Density of states near the Fermi level, defect formation energy, outward shift of the neighbours and maximum shift of a host atom across platinum vacancies

Values for density of states near the Fermi level, defect formation energy, outward shift of the neighbours and maximum shift of a host atom of 19 platinum vacancies come from PBEsol calculations run in VASP.

| crystal | crystal structure | defect | DOS within 0.4 eV of the Fermi level (states/eV per atom) | defect formation energy (eV) | mean outward shift of neighbours (Å) | max. shift of a host atom (Å) |
|---|---|---|---|---|---|---|
| Al2Pt | antifluorite | Pt vacancy, cell of 47 atoms | 0.375 | 0.9 | −0.01 | 0.04 |
| AlPtMo6 | Pm-3 | Pt vacancy, cell of 31 atoms | 0.748 | 4.4 | −0.05 | 0.05 |
| PdPtSi | I-4m2 | Pt vacancy, cell of 23 atoms | 0.402 | 2.2 | 0.00 | 0.06 |
| PtIr7 | Cmmm | Pt vacancy, cell of 31 atoms | 1.013 | 1.8 | −0.05 | 0.07 |
| PtMo3 | Pm-3n | Pt vacancy, cell of 31 atoms | 0.954 | 3.6 | −0.07 | 0.07 |
| BaPtAs | P2_13 | Pt vacancy, cell of 23 atoms | 0.447 | 1.4 | −0.02 | 0.07 |
| PtRu2 | R32 | Pt vacancy, cell of 23 atoms | 1.077 | 2.0 | −0.05 | 0.11 |
| PtRuO4 | Cmmm | Pt vacancy, cell of 23 atoms | 0.548 | 2.2 | 0.09 | 0.11 |
| InPt5P | P4/mmm | Pt vacancy (12-fold site), cell of 27 atoms | 0.254 | 0.7 | −0.04 | 0.12 |
| Pd2Pt2SiGe | Pmmm | Pt vacancy, cell of 23 atoms | 0.333 | 1.5 | −0.03 | 0.12 |
| TiPt | Pmma | Pt vacancy, cell of 31 atoms | 1.026 | 1.5 | −0.03 | 0.12 |
| LiCdPtSn | F-43m | Pt vacancy, cell of 31 atoms | 0.258 | 1.8 | −0.08 | 0.14 |
| ZrPtSi2 | Pmc2_1 | Pt vacancy, cell of 31 atoms | 0.470 | 2.5 | −0.05 | 0.14 |
| Fe6CoPt | P4/mmm | Pt vacancy, cell of 31 atoms | 0.773 | 2.3 | −0.15 | 0.15 |
| PdPt3Si3Ge | Pm | Pt vacancy (next to 1 Ge, 2 Pd, 2 Pt and 5 Si), cell of 31 atoms | 0.266 | 2.2 | −0.09 | 0.22 |
| TiPt3Si4 | Pm | Pt vacancy (site 1 of 3), cell of 31 atoms | 0.498 | 2.1 | −0.09 | 0.25 |
| Ti2NiPtSi2 | Pmn2_1 | Pt vacancy, cell of 23 atoms | 0.588 | 3.0 | −0.07 | 0.25 |
| YInPt | P-62m | Pt vacancy (next to 6 In and 3 Y), cell of 26 atoms | 0.562 | 1.8 | −0.08 | 0.32 |
| Ni3Pt3Sb2 | P-4m2 | Pt vacancy (next to 6 Ni, 2 Pt and 4 Sb), cell of 31 atoms | 0.782 | 0.4 | −0.07 | 0.51 |

A larger maximum shift of a host atom usually goes with a smaller outward shift of the neighbours. The Pt vacancy in PtRuO4 and the Pt vacancy in AlPtMo6 go against this: the Pt vacancy in PtRuO4 has the larger maximum shift of a host atom (0.11 Å vs 0.05 Å), yet its outward shift of the neighbours is larger (0.09 Å vs −0.05 Å).

All defects are in the neutral state, with energies referenced to the pure elements as the source and sink of atoms.